### Calculated longitudinal speed of sound, volume per atom, density and shear modulus for crystals that contain niobium

Here is a table of 10 crystals that contain niobium with their longitudinal speed of sound, volume per atom, density and shear modulus, all calculated with PBEsol in the unnamed code.

```
crystal      structure  longitudinal speed of sound (km/s)  volume per atom (Å³)  density (g/cm³)  shear modulus (GPa)
Nb2WCN2           Amm2                                7.96                 10.56           10.739                  243
TaNb5N6          P-62m                                8.10                 10.44            9.671                  216
Lu3NbO7           Cmcm                                5.55                 12.31            8.951                   90
Nb8Sn           I4/mmm                                5.03                 17.94            8.865                   39
Nb2VCN2           Amm2                                8.76                 10.10            7.583                  197
TiNb2CN2          Amm2                                8.48                 10.52            7.202                  169
Ti3NbSi2Ge2       Pmmm                                5.83                 15.19            5.984                   47
TiNbAl12W2        Pmmm                                6.88                 15.16            5.697                   99
Y3NbO7            Cmcm                                6.92                 12.80            5.560                   87
Li2NbF6          P-31m                                5.27                 10.80            3.773                   34
```

Looking at the longitudinal speed of sound, the range runs from 5.03 km/s for Nb8Sn up to 8.76 km/s for Nb2VCN2. On the whole, the longitudinal speed of sound rises along with the shear modulus: where the shear modulus is higher, the longitudinal speed of sound is usually higher too.

An example that does not fit is Nb2WCN2 against Nb2VCN2: 243 GPa against 197 GPa in shear modulus, but 7.96 km/s against 8.76 km/s in longitudinal speed of sound, so the longitudinal speed of sound of Nb2WCN2 is lower. Splitting the table helps here: the 4 crystals that contain nitrogen average 8.32 km/s in longitudinal speed of sound, the others 5.91 km/s.

Calculations of this kind do not tell us whether all of these crystals can actually be made, and some of them exist only on paper.